# Results for point defects in crystals that contain aluminium: distance to the site's neighbours, change in volume per atom and density of states near the Fermi level

For this sheet I ran LDA calculations in CP2K on 10 point defects in crystals that contain aluminium. The table gives the resulting distance to the site's neighbours, change in volume per atom and density of states near the Fermi level.

| crystal | crystal structure | defect | mean distance to neighbours (Å) | change in volume (%) | DOS within 0.4 eV of the Fermi level (states/eV per atom) |
|---|---|---|---|---|---|
| NaAlSi | P4/nmm | 6.25% Mg | 3.244 | −0.80 | 0.171 |
| CaAl2 | cubic Laves | Pb-doped, cell of 48 atoms | 2.901 | 1.10 | 0.480 |
| YAl2 | cubic Laves | Ge-doped, cell of 24 atoms | 2.762 | −0.44 | 0.469 |
| GaAl3As4 | C2/m | 25% Se, −1.2% biaxial strain in the (11-20) plane | 2.731 | 0.59 | 0.185 |
| Al7Cu | C2/m | 14.3% Si, −3.6% biaxial strain in the (001) plane | 2.725 | −1.10 | 0.352 |
| Al2Cu | I4/mcm | 25% Mg | 2.676 | 7.72 | 0.304 |
| Al8P3N5 | P3m1 | 4.17% Pb | 2.532 | 1.57 | 0.055 |
| Zr2Al4C5 | R-3m | 8.33% Cd | 2.242 | 2.03 | 0.189 |
| Al2InPN2 | P3m1 | 12.5% C | 2.050 | −0.19 | 0.086 |
| AlGaAsN | P3m1 | 25% C | 1.899 | −0.79 | 0.149 |

The change in volume per atom and the distance to the site's neighbours do not appear to be related in any clear way here. Although NaAlSi with 6.25% Mg and AlGaAsN with 25% C have nearly equal changes in volume per atom, −0.80 % and −0.79 %, their distances to the site's neighbours of 3.244 Å and 1.899 Å are clearly different.